For 7 crystals of space group R-3m, the density and basal-plane product of resistivity and mean free path were calculated with PBEsol, using VASP. The results are given in the table below.

| crystal | density (g/cm³) | basal-plane product of resistivity and mean free path (×10⁻¹⁶ Ω m²) |
|---|---|---|
| Ca2N | 2.24 | 22.0 |
| VB2 | 4.90 | 48.2 |
| Al2Co2Ag | 6.98 | 9.0 |
| VMoC2 | 7.49 | 6.0 |
| V3Mo2 | 8.27 | 7.1 |
| FeNi2Rh | 9.87 | 5.6 |
| Ru | 12.57 | 4.6 |

Among these crystals, the density of Ru is the highest, at 12.57 g/cm³. That of Ca2N is the lowest, at 2.24 g/cm³. In most cases, the crystals with a larger basal-plane product of resistivity and mean free path are those with a lower density. An exception is found in VB2 and Ca2N: although the basal-plane product of resistivity and mean free path of VB2 is larger (48.2 ×10⁻¹⁶ Ω m² against 22.0 ×10⁻¹⁶ Ω m²), its density is higher than that of Ca2N (4.90 g/cm³ against 2.24 g/cm³).